**The change in volume per atom, distance to the site's neighbours and density of states near the Fermi level of oxygen-doped crystals**

The table below lists the change in volume per atom, distance to the site's neighbours and density of states near the Fermi level of 16 oxygen-doped crystals, all calculated with PBE in VASP 6.6.1.

| crystal | crystal structure | defect | change in volume (%) | mean distance to neighbours (Å) | DOS within 0.4 eV of the Fermi level (states/eV per atom) |
|---|---|---|---|---|---|
| Nb4PC2S | P-6m2 | O-doped, +2.4% biaxial strain in the (0001) plane, cell of 32 atoms | 0.412 | 2.4435 | 0.4 |
| ZrMoN2 | P-6m2 | O-doped, cell of 36 atoms | 1.200 | 2.4234 | 0.5 |
| Zr2Hf2CN3 | R-3m | O-doped, cell of 32 atoms | 0.121 | 2.3785 | 0.3 |
| Hf4C3N | Pm-3m | O-doped, cell of 32 atoms | -0.248 | 2.3763 | 0.2 |
| HfWN2 | P-6m2 | O-doped, cell of 36 atoms | 0.290 | 2.3531 | 0.4 |
| Zr3HfN4 | P-6m2 | O-doped, cell of 32 atoms | 0.054 | 2.3303 | 0.3 |
| W3MoN4 | P-6m2 | O-doped, cell of 24 atoms | 1.030 | 2.3206 | 0.5 |
| Si3C | P-4m2 | O-doped, cell of 32 atoms | 0.985 | 2.3122 | 0.1 |
| ZrTiN2 | R-3m | O-doped, cell of 28 atoms | 0.251 | 2.3105 | 0.4 |
| HfTiN2 | P4/mmm | O-doped, cell of 32 atoms | 0.179 | 2.2944 | 0.4 |
| NbMoN2 | P6_3/mmc | O-doped, cell of 32 atoms | 0.295 | 2.2511 | 0.4 |
| MoN | P6_3mc | O-doped, cell of 32 atoms | 0.252 | 2.2506 | 0.4 |
| Ta5NbN3 | Cm | O-doped, cell of 27 atoms | 0.201 | 2.1831 | 0.4 |
| TaVC | P3m1 | O-doped, cell of 27 atoms | -0.285 | 2.1569 | 0.5 |
| AlGa3AsN3 | P3m1 | O-doped, cell of 32 atoms | 1.290 | 2.0663 | 0.1 |
| Li2F | CdI2 type | O-doped, cell of 27 atoms | 1.236 | 1.8874 | 0.1 |

The distance to the site's neighbours spans from 1.8874 Å for O-doped Li2F up to 2.4435 Å for O-doped Nb4PC2S. Judging from these values, density of states near the Fermi level and distance to the site's neighbours are not related in any evident manner.